Minimum direct gaps of crystals that contain oxygen

Listed here are 6 crystals that contain oxygen together with their minimum direct gaps, which were obtained from vdW-DF2 calculations in SIESTA 5.4.2. All crystal structures were relaxed beforehand with PBE. The column of mean atomic masses is derived from the formulas rather than computed.

```
crystal,minimum direct gap (eV),mean atomic mass (u)
SnO2 (P3_121),1.8,50.2
GeO2 (P3_121),2.9,34.9
KCaCO3F (P-6m2),4.1,22.6
CO2 (P3_121),6.3,14.7
SrLi2Nb2O7 (Cmcm),1.8,33.3
SiO2 (P3_121),5.8,20.0
```

In CO2 6.3 eV, SiO2 5.8 eV, GeO2 2.9 eV, SnO2 1.8 eV, only one element changes, moving down its group, and the minimum direct gap goes down with each step. Crystals with a larger minimum direct gap tend to have a lower mean atomic mass. One deviation concerns GeO2 and SrLi2Nb2O7, where the minimum direct gap is larger for GeO2 (2.9 eV, compared with 1.8 eV for SrLi2Nb2O7) but the mean atomic mass of GeO2 (34.9 u) is higher than that of SrLi2Nb2O7 (33.3 u).